Crystals of three elements compared by volume per atom and bulk modulus

We ran PET-OMat-S calculations in UPET for 15 crystals of three elements, and the table gives their volume per atom and bulk modulus.

```
crystal    structure  volume per atom (Å³)  bulk modulus (GPa)
TaAlAs            C2                  16.4                 137
TiFe2Mo       P4/mmm                  12.9                 196
TaCu2Ru       P4/mmm                  13.9                 202
Pd3Pt5Se8         P1                  20.4                 106
TiNbAl6         Cmmm                  16.0                 115
TiWC          Pna2_1                  12.6                 245
TiTaN2         P-6m2                  10.2                 299
ZnSnAs2        I-42d                  26.3                  51
CoNiPt          Imm2                  12.6                 172
TiTaC           P3m1                  13.5                 182
Cu2PdRh3       P-62m                  13.7                 188
MgCuO2        Pmc2_1                  12.0                 123
Zr3Hf3N8        R-3m                  13.5                 200
Sn5Te4Se        C2/m                  31.8                  40
AgAu5Pt6        I4mm                  16.7                 169
```

There is a tendency for the bulk modulus to be lower in crystals whose volume per atom is larger. An exception appears with TaCu2Ru (volume per atom 13.9 Å³, bulk modulus 202 GPa) and MgCuO2 (volume per atom 12.0 Å³, bulk modulus 123 GPa): the crystal with the larger volume per atom, TaCu2Ru, has the higher bulk modulus. TiTaN2 tops the table in bulk modulus with 299 GPa, while Sn5Te4Se comes last with 40 GPa. The 5 crystals that contain titanium have a mean bulk modulus of 207 GPa. The others average 139 GPa.